Band gaps of crystals of space group Cm: calculated values

The following table presents the band gaps of 11 crystals of space group Cm, as calculated with PBE+D3(BJ) using GPAW 26.7.0. The crystal structures used in these calculations had previously been relaxed with PBE. Unlike the other quantities, the mean atomic mass is determined by the formula alone and was not calculated.

| crystal | mean atomic mass (u) | band gap (eV) |
|---|---|---|
| In8SbP7 | 78.57 | 0.000 |
| GaAlN2 | 31.18 | 2.703 |
| Al6SbAs3P2 | 47.53 | 1.329 |
| Sn4TeSeS6 | 72.81 | 0.286 |
| Al2In3As2P3 | 64.12 | 0.839 |
| Al2Ga3InN6 | 38.50 | 1.657 |
| AlGa5In2As6N2 | 67.67 | 0.000 |
| Al8SbP7 | 34.65 | 0.564 |
| Ga8SbP7 | 56.02 | 0.464 |
| Al3GaIn2P6 | 47.18 | 1.481 |
| Al5In3P4N4 | 41.21 | 0.000 |

For the crystals Al8SbP7 0.564 eV, Ga8SbP7 0.464 eV, In8SbP7 0.000 eV, related by substitution of one element down a group of the periodic table, each step brings a decrease in the band gap. A larger band gap is, for the most part, accompanied by a lower mean atomic mass. A counterexample is provided by Al2In3As2P3 and Al5In3P4N4. With a band gap of 0.839 eV, Al2In3As2P3 exceeds the 0.000 eV of Al5In3P4N4 in this respect, yet its mean atomic mass is higher: 64.12 u, as opposed to 41.21 u for Al5In3P4N4. Taken as a group, the 8 crystals that contain aluminium reach a mean band gap of 1.072 eV. The mean for the rest of the table is 0.250 eV. Calculations of this kind do not establish whether all of these crystals can be synthesized, and some of them exist only as theoretical structures.